Elemental crystals: density and volume per atom

Using PET-OMat-S as implemented in UPET 0.3.1, the density and volume per atom of 19 elemental crystals were calculated. The results are shown below.

```
crystal        density (g/cm³)  volume per atom (Å³)
Er (hcp)                 8.980                  30.9
Ta (I4/mmm)             16.100                  18.7
Cd (fcc)                 8.236                  22.7
Ta (P4_2/mnm)           16.138                  18.6
Cr (fcc)                 7.302                  11.8
Cr (hcp)                 7.247                  11.9
In (I-43d)               6.859                  27.8
Ge (P4_32_12)            5.566                  21.7
C (Ia-3)                 3.540                   5.6
V (fcc)                  6.096                  13.9
W (fcc)                 18.532                  16.5
Pt (I4/mmm)             20.549                  15.8
Co (I4/mmm)              8.884                  11.0
Sn (hcp)                 7.080                  27.8
Pd (Fd-3m)              10.921                  16.2
B (R-3m)                 2.483                   7.2
Sn (I4/mmm)              7.097                  27.8
Se (C2/m)                5.487                  23.9
In (R-3m)                6.888                  27.7
```

For the crystals listed, the density and the volume per atom appear to be unrelated in any clear way. The density of a crystal is its mean atomic mass over its volume per atom. When mass is given in u and volume in Å³, the quotient times 1.6605 is the density in g/cm³. Of all entries, B has the lowest density at 2.483 g/cm³, and Pt the highest at 20.549 g/cm³.